The following volume per atom and lattice parameter c of 8 crystals of space group I-42m that contain germanium come from calculations I ran in SevenNet 0.13.0 with SevenNet-0. The mean atomic mass column comes from the formula alone, not from the calculations.

| crystal | volume per atom (Å³) | mean atomic mass (u) | c (Å) |
|---|---|---|---|
| Si7Ge | 20.755 | 33.65 | 10.99 |
| FeCu2GeS4 | 18.748 | 47.98 | 10.57 |
| ZnCu2GeS4 | 19.063 | 49.17 | 10.68 |
| ZrHf2GeO8 | 11.149 | 54.07 | 10.59 |
| ZnAg2GeS4 | 22.133 | 60.25 | 12.11 |
| Si3Ge4Sn | 23.392 | 61.69 | 11.44 |
| Cu2HgGeS4 | 20.470 | 66.07 | 10.48 |
| Ag2HgGeSe4 | 27.719 | 100.61 | 12.32 |

- The lattice parameter c ranges from 10.48 Å for Cu2HgGeS4 to 12.32 Å for Ag2HgGeSe4.
- On the whole, the lattice parameter c rises with the volume per atom, though not for every pair.
- Cu2HgGeS4 goes against this. Its volume per atom is larger than that of ZrHf2GeO8 (20.470 Å³ against 11.149 Å³), yet its lattice parameter c is smaller (10.48 Å against 10.59 Å).
- Mean lattice parameter c: 10.58 Å for the 3 crystals that contain copper, 11.49 Å for the rest.